Crystals that contain aluminium: minimum direct gap and effective hole mass

Below are the minimum direct gap and effective hole mass of 10 crystals that contain aluminium, each calculated with mBJ using VASP 6.6.1. The geometries come from an earlier relaxation with r2SCAN.

```
crystal     structure  minimum direct gap (eV)  hole mass (mₑ)
Sc2Al3GaN6       Amm2                      2.8             0.5
Al2Cu2TeS3         C2                      1.9             0.8
LaScAl2O6      P4/mmm                      2.8             0.9
AlInS3            R-3                      2.7             0.8
LaYAl2O6        P-3m1                      5.1             2.4
Sc2Al3InN6       Amm2                      2.7             0.7
Sr2TaAlO6      P4/mmm                      2.9             1.5
BaZrAl2O6      P2_1/c                      5.3             1.8
YAl2BiO6        P-3m1                      3.8             1.9
LaLuScAlO6         R3                      4.5             2.0
```

I see a tendency for a larger effective hole mass to go with a larger minimum direct gap. It is not without exceptions. I note an exception in Al2Cu2TeS3 and Sc2Al3GaN6. The effective hole mass is 0.8 mₑ for Al2Cu2TeS3 and 0.5 mₑ for Sc2Al3GaN6, and the minimum direct gap is 1.9 eV and 2.8 eV, so the minimum direct gap of Al2Cu2TeS3 is smaller. The largest effective hole mass in the table belongs to LaYAl2O6, at 2.4 mₑ, and the smallest to Sc2Al3GaN6, at 0.5 mₑ.